# Calculated net spin moment per atom and formation energy of crystals of three elements

The net spin moment per atom and formation energy given below for 11 crystals of three elements were obtained from LDA calculations performed with CP2K 2026.2. The mean atomic mass requires no calculation, being determined by the composition of each crystal.

| crystal | mean atomic mass (u) | net moment per atom (μB) | formation energy (eV/atom) |
|---|---|---|---|
| YTiO3 (R3c) | 36.95 | 0.18 | -3.572 |
| RbMnF3 (cubic perovskite) | 39.48 | 0.00 | -2.770 |
| RbNiF3 (cubic perovskite) | 40.23 | 0.00 | -2.336 |
| NiAs2O6 (P-31m) | 33.84 | 0.22 | -1.251 |
| MnPbI4 (R-3m) | 128.29 | 0.83 | -0.834 |
| MnZnSe2 (Cm) | 69.56 | 0.00 | -0.485 |
| Co4Si3Ge (Pm) | 49.08 | 0.00 | -0.465 |
| MnCoSi (P6_3/mmc) | 47.32 | 0.85 | -0.423 |
| CrAsSe3 (C2/m) | 72.77 | 0.53 | -0.225 |
| MnZnTe2 (P-4m2) | 93.88 | 1.24 | -0.138 |
| TlFe3Te3 (P6_3/m) | 107.82 | 0.88 | -0.091 |

There is a broad tendency for the net spin moment per atom to increase with the formation energy: entries with a higher formation energy mostly show a larger net spin moment per atom. Co4Si3Ge and NiAs2O6 provide a counterexample. The formation energy of Co4Si3Ge is higher (-0.465 eV/atom against -1.251 eV/atom), but the net spin moment per atom of Co4Si3Ge is smaller (0.00 μB against 0.22 μB). The same departure from the trend is seen for MnZnSe2 and YTiO3: the formation energy is higher for MnZnSe2 (-0.485 eV/atom) than for YTiO3 (-3.572 eV/atom), but the net spin moment per atom of MnZnSe2 (0.00 μB) is smaller than that of YTiO3 (0.18 μB).